### Crystals that contain antimony: density and band gap

This page collects calculated density and band gap for 9 crystals that contain antimony. The calculations used LDA as implemented in GPAW.

<table>
<tr><th>crystal</th><th>density (g/cm³)</th><th>band gap (eV)</th></tr>
<tr><td>Al5GaSb4As2 (C2)</td><td>4.4</td><td>0.843</td></tr>
<tr><td>Al4SbAsP2 (P-42m)</td><td>3.4</td><td>0.498</td></tr>
<tr><td>Al2GaSb2P (Imm2)</td><td>4.4</td><td>0.449</td></tr>
<tr><td>Mg3SbAs (C2/m)</td><td>3.9</td><td>0.400</td></tr>
<tr><td>AlGaIn2Sb4 (P-42m)</td><td>5.5</td><td>0.145</td></tr>
<tr><td>Bi2SbTe3 (P-3m1)</td><td>8.4</td><td>0.000</td></tr>
<tr><td>Ba2TiSbS6 (P-3m1)</td><td>4.6</td><td>0.000</td></tr>
<tr><td>CaAuSb (P6_3/mmc)</td><td>8.3</td><td>0.000</td></tr>
<tr><td>GaBiSbP (Pmm2)</td><td>6.9</td><td>0.000</td></tr>
</table>

Crystals that contain arsenic (3 of them) average 0.580 eV in band gap, compared with 0.099 eV for the remaining entries. Crystals with a larger band gap mostly have a lower density. The tendency does not hold for Al5GaSb4As2 and Mg3SbAs. With a band gap of 0.843 eV against 0.400 eV, Al5GaSb4As2 still has a density of 4.4 g/cm³, which is higher than the 3.9 g/cm³ of Mg3SbAs.